The following table reports calculated Young's modulus, formation energy and Debye temperature for 15 crystals of space group Pm, obtained with PET-OMAD-S in UPET.

```
crystal        Young's modulus (GPa)  formation energy (eV/atom)  elastic Debye temperature (K)
SiSnPbC                         82.5                        0.87                          254.6
InCuAgSn                        35.8                        0.06                          152.1
HfSi7C8                        297.2                       -0.15                          768.6
AlIn7N8                        145.6                       -0.17                          391.9
Al2Ga2Sb3As                     74.2                       -0.17                          271.3
Cu2AgAuPd2Sn2                   81.4                       -0.20                          213.9
Al2In2SbAsP2                    74.5                       -0.24                          288.0
PdPt3Ge4                       141.4                       -0.52                          269.8
Ti3VSi3Ge                      135.5                       -0.52                          434.4
Al2GaBP2N2                     187.9                       -0.59                          641.4
PdPt3Si4                       173.1                       -0.71                          325.9
Ti4Ta2NbMoC8                   396.9                       -0.74                          659.1
ZrHfTi2Si3Ge                   214.7                       -0.85                          468.4
Hf4Ti2C3N3                     412.5                       -1.50                          578.4
Zr5Hf3C2N6                     363.0                       -1.74                          563.9
```

For the majority of entries, a crystal whose Young's modulus is higher than that of another has a lower formation energy. Comparing HfSi7C8 and Ti3VSi3Ge shows a deviation from this behaviour, since HfSi7C8 combines a higher Young's modulus (297.2 GPa against 135.5 GPa) with a formation energy that is higher (-0.15 eV/atom against -0.52 eV/atom). The same kind of exception also holds for SiSnPbC and Al2Ga2Sb3As, where the Young's modulus of SiSnPbC (82.5 GPa) is higher than that of Al2Ga2Sb3As (74.2 GPa), although the formation energy of SiSnPbC (0.87 eV/atom) is higher than the -0.17 eV/atom of Al2Ga2Sb3As. A comparison of SiSnPbC and Cu2AgAuPd2Sn2 reveals a clear difference in formation energy (0.87 eV/atom and -0.20 eV/atom) despite nearly equal values of the Young's modulus (82.5 GPa and 81.4 GPa). For the 3 crystals that contain tin, we obtain a mean formation energy of 0.24 eV/atom, while the rest average -0.66 eV/atom. The highest formation energy in the table belongs to SiSnPbC (0.87 eV/atom) and the lowest formation energy to Zr5Hf3C2N6 (-1.74 eV/atom).